Calculated minimum optical phonon frequency and density for crystals that contain magnesium

Here are calculated values for 10 crystals that contain magnesium, covering minimum optical phonon frequency and density, obtained with SevenNet-0 using SevenNet 0.13.0. The mean atomic mass is included for reference and follows from the formula, not from any calculation.

```
crystal    structure  min. optical phonon at Γ (cm⁻¹)  mean atomic mass (u)  density (g/cm³)
Mg4SbI2N       I-4m2                             -305                 60.85            4.086
Sr2MgPdO4     P4/mmm                             -112                 46.25            4.231
MgNb2S6     P4_2/mnm                             -103                 44.72            3.430
LaMgAlO4        I4mm                             -288                 36.31            4.816
Mg3Cu5O8          Pm                               51                 32.41            4.530
Mg4CuS5       I4/mmm                              -48                 32.11            3.095
MgNi2O4       spinel                             -167                 29.38            4.725
Mg3P2          Pn-3m                               72                 26.97            2.023
MgF2        fluorite                              171                 20.77            3.287
MgZnB4C4        P2/m                               38                 18.10            3.203
```

The mean atomic mass and the minimum optical phonon frequency broadly run against each other here: where the first is higher, the second is usually lower. One pair that goes against the trend is Sr2MgPdO4 and LaMgAlO4. The mean atomic mass is 46.25 u for Sr2MgPdO4 and 36.31 u for LaMgAlO4, while the minimum optical phonon frequency is -112 cm⁻¹ and -288 cm⁻¹, so the minimum optical phonon frequency of Sr2MgPdO4 is higher despite its higher mean atomic mass. Of all the entries, MgF2 shows the highest minimum optical phonon frequency (171 cm⁻¹) and Mg4SbI2N the lowest (-305 cm⁻¹).

Keep in mind that a negative value in this phonon table is really an imaginary frequency. An imaginary frequency indicates that the structure is unstable in this form.